Surface energy and ionisation energy for a set of films with (110) faces that contain selenium

Calculated surface energy and ionisation energy are tabulated for 14 films with (110) faces that contain selenium. Calculations were done with PBE in VASP.

| crystal | crystal structure | film | surface energy (J/m²) | ionisation energy (eV) |
|---|---|---|---|---|
| SiSe2(110) | I-42d | 8.5 Å | 0.446 | 6.2 |
| MgPb2Te2Se(110) | I4mm | 9.4 Å | 0.186 | 4.5 |
| Pb6SeS5(110) | P2/m | 7.4 Å | 0.322 | 5.1 |
| PbSe(110) | rock salt | 8.7 Å | 0.250 | 4.7 |
| GaAgSe2(110) | I-42d | 6.4 Å | 0.259 | 5.7 |
| ZnSe(110) | zinc blende | 4.1 Å | 0.236 | 5.8 |
| GaCuSe2(110) | I-42d | 4.0 Å | 0.257 | 5.6 |
| Sn4PbTe4Se(110) | I4mm | 6.4 Å | 0.067 | 4.1 |
| GeSe2(110) | I-42d | 12.8 Å | 0.392 | 6.1 |
| CdSe(110) | zinc blende | 8.8 Å | 0.260 | 5.7 |
| SnSe2(110) | I-42d | 22.3 Å | 0.413 | 6.1 |
| GePbSe2(110) | P4/mmm | 11.9 Å | −0.016 | 4.5 |
| Sb4Te3Se3(110) | C2/m | 3.5 Å | 0.333 | 5.0 |
| Pb5Se3S2(110) | C2/m | 12.3 Å | 0.315 | 4.7 |

A tendency is seen: as the surface energy rises, the ionisation energy mostly rises with it. The trend is not followed by Sb4Te3Se3(110) and ZnSe(110). The surface energy of Sb4Te3Se3(110) is higher (0.333 J/m², against 0.236 J/m² for ZnSe(110)), while the ionisation energy of Sb4Te3Se3(110), at 5.0 eV, is lower than the 5.8 eV of ZnSe(110). The surface energy ranges from −0.016 J/m² for GePbSe2(110) to 0.446 J/m² for SiSe2(110).